The table below lists the ionisation energy, electron affinity and band gap of 15 films that contain oxygen, calculated with PBE in GPAW. The crystal structures had been relaxed with PBEsol before these calculations.

| crystal | crystal structure | film | ionisation energy (eV) | electron affinity (eV) | band gap (eV) |
|---|---|---|---|---|---|
| Ta3In3Te4O8(001) | – | 8 Å, Te at the surface | 4.7 | 4.5 | 0.19 |
| SiGeSn2O8(010) | Cmm2 | 9.6 Å | 7.1 | 6.3 | 0.80 |
| SnO2(110) | I4_1/amd | 7.1 Å | 6.5 | 4.9 | 1.61 |
| Cd2As2O7(110) | C2/m | 5.5 Å | 7.3 | 5.3 | 1.99 |
| MgSnO3(11-20) | R-3 | 5.3 Å | 6.9 | 4.9 | 2.03 |
| MgGeO3(001) | C2/c | 10.2 Å | 6.3 | 3.6 | 2.67 |
| Li3AlGa2O6(010) | C2/m | 13.0 Å | 5.7 | 2.9 | 2.77 |
| TeO2(010) | P2_12_12_1 | 7.4 Å | 5.1 | 2.1 | 3.03 |
| GaPO4(100) | I-4 | 7.4 Å | 8.2 | 5.0 | 3.23 |
| ZrHfO4(010) | Pc | 15.1 Å | 7.0 | 3.5 | 3.53 |
| Li2GeO3(110) | Cmc2_1 | 9.5 Å | 6.0 | 2.4 | 3.57 |
| HfO2(100) | P4_2/nmc | 14.2 Å | 5.6 | 1.8 | 3.79 |
| ZrGeO4(001) | I4_1/a | 10.5 Å | 7.5 | 3.6 | 3.91 |
| ZrTiO4(100) | Pmn2_1 | 5.8 Å | 7.5 | 3.5 | 4.01 |
| BeO(11-20) | wurtzite | 5.4 Å | 7.1 | 0.6 | 6.50 |

Band gap ranges from 0.19 eV for Ta3In3Te4O8(001) up to 6.50 eV for BeO(11-20). By and large, band gap decreases as electron affinity increases across these crystals. Against the tendency, ZrGeO4(001) shows a larger electron affinity than TeO2(010) (3.6 eV vs. 2.1 eV), while its band gap is larger (3.91 eV vs. 3.03 eV).